Change in volume per atom and distance to the site's neighbours of point defects in crystals that contain aluminium

The following 14 point defects in crystals that contain aluminium are listed with their change in volume per atom and distance to the site's neighbours, as calculated with PET-OMat-S+D3(BJ) in the program UPET.

```
crystal,crystal structure,defect,change in volume (%),mean distance to neighbours (Å)
Al2SeS,P-6m2,25% P,-1.00,2.26
AlBP2,P-4m2,"Zn-doped, cell of 32 atoms",-0.69,2.30
Al2CdTe4,I-4,"Zn-doped, cell of 35 atoms",-0.15,2.64
Al3Ga5Se4S4,P3m1,"P-doped, cell of 48 atoms",-0.06,2.32
AlInP2,P3m1,11.1% Zn,0.00,2.40
Al4SbAs3,Cm,"Ga-doped, +1.2% biaxial strain in the (10-10) plane, cell of 32 atoms",0.04,2.55
AlGa2P3,P6_3mc,"Se-doped, cell of 36 atoms",0.73,2.52
Al2TeSe,P6_3mc,"Sb-doped, cell of 32 atoms",1.01,2.63
GaAlN2,P3m1,16.7% Zn,1.20,2.00
Al2Ga3In3As8,P3m1,"Pb-doped, cell of 48 atoms",1.54,2.78
Al3GaO6,R3,16.7% Si,1.75,1.83
AlGaIn2O6,R3,"Sn-doped, cell of 40 atoms",1.77,2.10
MgAl2Se2S2,R-3m,"Cl-doped, −2.4% biaxial strain in the (0001) plane, cell of 28 atoms",2.06,2.46
Sr6AlGaN6,P-6,"Si-doped, cell of 28 atoms",5.32,2.30
```

The largest change in volume per atom in the table belongs to Si-doped Sr6AlGaN6 (5.32 %), the smallest to Al2SeS with 25% P (−1.00 %). In this table, the change in volume per atom and the distance to the site's neighbours show no clear relation to each other.